# Distance to the site's neighbours and change in volume per atom across sulfur-doped crystals

The table below lists the calculated distance to the site's neighbours and change in volume per atom of 11 sulfur-doped crystals. All values were obtained with PET-MAD-S 1.6 in UPET.

```
crystal    crystal structure                                                               defect  mean distance to neighbours (Å)  change in volume (%)
Al4GaAs5                Imm2                                            S-doped, cell of 30 atoms                            2.477                -0.493
Se                      Pbam                                            S-doped, cell of 32 atoms                            2.191                -0.454
B6AsP5                    Cm                                            S-doped, cell of 24 atoms                            2.011                 0.164
AlP                 wurtzite                                            S-doped, cell of 36 atoms                            2.435                -0.291
Cu4ICl3                  R3m     S-doped, −1% biaxial strain in the (111) plane, cell of 32 atoms                            2.161                -1.872
MoP                  WC type  S-doped, −0.8% biaxial strain in the (0001) plane, cell of 36 atoms                            2.451                -0.075
AlIn2AsP2               P3m1                                            S-doped, cell of 24 atoms                            2.581                 0.118
Ga2SbP                  P3m1                                            S-doped, cell of 36 atoms                            2.502                -1.449
PdTe               NiAs type                                            S-doped, cell of 32 atoms                            2.704                -1.359
SiGe                    Imm2                                            S-doped, cell of 32 atoms                            2.464                 0.015
OsSe2                   Pa-3                                            S-doped, cell of 24 atoms                            2.446                -1.008
```

The largest change in volume per atom in the table belongs to S-doped B6AsP5 (0.164 %), the smallest to S-doped Cu4ICl3 (-1.872 %). No consistent connection between distance to the site's neighbours and change in volume per atom can be read from these values. The 3 crystals that contain arsenic have a mean change in volume per atom of -0.070 %, the others one of -0.812 %.